The following table gathers calculated elastic constant C33, density and volume per atom for 11 crystals of space group P4/mmm. The calculations were performed in the unnamed code at the r2SCAN level.

| crystal | C33 (GPa) | density (g/cm³) | volume per atom (Å³) |
|---|---|---|---|
| TaNbW2 | 383.02 | 15.857 | 16.795 |
| HfTa3C4 | 660.15 | 14.007 | 11.402 |
| TaCrC2 | 676.76 | 10.301 | 10.356 |
| Al6Cu3PtRu2 | 214.81 | 7.786 | 13.325 |
| CrMoC2 | 719.10 | 7.302 | 9.777 |
| Al5RhWMo | 259.05 | 7.258 | 14.804 |
| TiMoC2 | 696.25 | 6.853 | 10.167 |
| SrCaSn2O6 | 330.53 | 5.815 | 13.168 |
| TiAl6W | 288.75 | 5.400 | 15.129 |
| KLaZr2O6 | 346.68 | 5.373 | 14.107 |
| Li5ZrAs2N | 214.68 | 3.507 | 15.245 |

A larger volume per atom tends to go with a lower elastic constant C33 in this table. Compare TaNbW2 with Al6Cu3PtRu2. With 16.795 Å³ against 13.325 Å³, TaNbW2 has a larger volume per atom, yet its elastic constant C33 of 383.02 GPa is higher than the 214.81 GPa of Al6Cu3PtRu2.